**The band gap and effective electron mass of crystals that contain caesium**

The following table gives calculated band gap and effective electron mass for 10 crystals that contain caesium. The calculations used rSCAN as implemented in GPAW. The crystal structures were relaxed beforehand with r2SCAN.

```
crystal                    band gap (eV)  electron mass (mₑ)
CsRbPdBr5F (Imm2)                   0.81               0.707
CsGeI3 (R3m)                        1.13               0.265
CsKGe2I6 (R3m)                      1.18               0.329
CsPbI3 (cubic perovskite)           1.65               0.178
Cs2NbSbO6 (Fm-3m)                   1.81               0.325
Cs3AuTe (P6_3/mmc)                  2.24               0.582
CsKF2 (P4/mmm)                      5.68               0.488
CsK3F4 (Pm-3m)                      5.70               0.516
Cs3KF4 (Pm-3m)                      5.83               0.458
CsF (rock salt)                     6.08               0.414
```

The table shows no clear relation between the band gap and the effective electron mass. CsRbPdBr5F shows the largest effective electron mass in the table (0.707 mₑ), while CsPbI3 shows the smallest effective electron mass (0.178 mₑ).